## Band gap on the k-point mesh and maximum atomic spin moment in crystals that contain fluorine

With r2SCAN in VASP 6.6.1, we calculate the band gap on the k-point mesh and maximum atomic spin moment of 8 crystals that contain fluorine and list them below. The calculations start from crystal structures that PBE+U has already relaxed. Zero stands for any gap under 0.1 eV.

```
crystal	structure	gap on the k-point mesh (eV)	max. spin moment of an atom (μB)
K3NiF5	P4/mbm	1.07	1.72
CdNiCuF6	P-31c	0.00	1.77
NaVZnF6	P4_2nm	1.11	1.86
KCoPtF5	Imma	0.62	2.74
Mn2AlF9	C2/c	0.91	3.81
KFe4F13	I-4	2.55	4.24
NaCdFeF6	P321	2.64	4.29
MnMoO3F2	Cmcm	1.74	4.58
```

NaCdFeF6 has the largest band gap on the k-point mesh in the table, 2.64 eV, and CdNiCuF6 has the smallest band gap on the k-point mesh, 0.00 eV. On the whole, the crystals with the larger maximum atomic spin moment also have the larger band gap on the k-point mesh. Compare KCoPtF5 and K3NiF5. The maximum atomic spin moment of KCoPtF5 is larger, 2.74 μB against 1.72 μB, but its band gap on the k-point mesh is smaller: 0.62 eV against 1.07 eV.

Whether all of these crystals can be made remains open, since calculations of this kind do not settle it. Some exist only on paper.